Maximum atomic spin moment and formation energy were calculated for 12 crystals that contain nitrogen with PBEsol in Quantum ESPRESSO 7.5 and are collected below. The mean atomic mass column comes from the formula, not from the calculations.

```
crystal,max. spin moment of an atom (μB),formation energy (eV/atom),mean atomic mass (u)
Co3PbN (Pm-3m),0.94,0.1324,79.60
TiVCo6N2 (Fm-3m),1.35,-0.1325,48.04
TaCrRu2N4 (P3m1),1.39,-0.2023,61.39
Mn3NiN (Pm-3m),1.83,-0.2079,47.50
Mn6GaInN2 (P4/mmm),1.82,-0.3436,54.22
VWCN (I-4m2),0.37,-0.4078,65.20
Ta2NbCr3N6 (P31m),1.13,-0.7220,57.90
ZrCrCN (Cm),1.75,-0.7978,42.31
Sc2MnSiN4 (P-6m2),3.25,-0.8952,28.62
TiCrN2 (P-3m1),1.99,-1.2342,31.97
Ti3CrCN3 (Cm),1.56,-1.3920,31.20
Hf2VN3 (I4/mmm),0.72,-1.6657,74.99
```

Of all entries, Sc2MnSiN4 has the largest maximum atomic spin moment and VWCN the smallest (3.25 μB and 0.37 μB). Crystals with a larger maximum atomic spin moment mostly have a lower mean atomic mass. Exception: Mn3NiN has the larger maximum atomic spin moment (1.83 μB vs 1.56 μB for Ti3CrCN3), but its mean atomic mass is higher (47.50 u vs 31.20 u). The 3 crystals that contain manganese average 2.30 μB in maximum atomic spin moment. The others average 1.24 μB.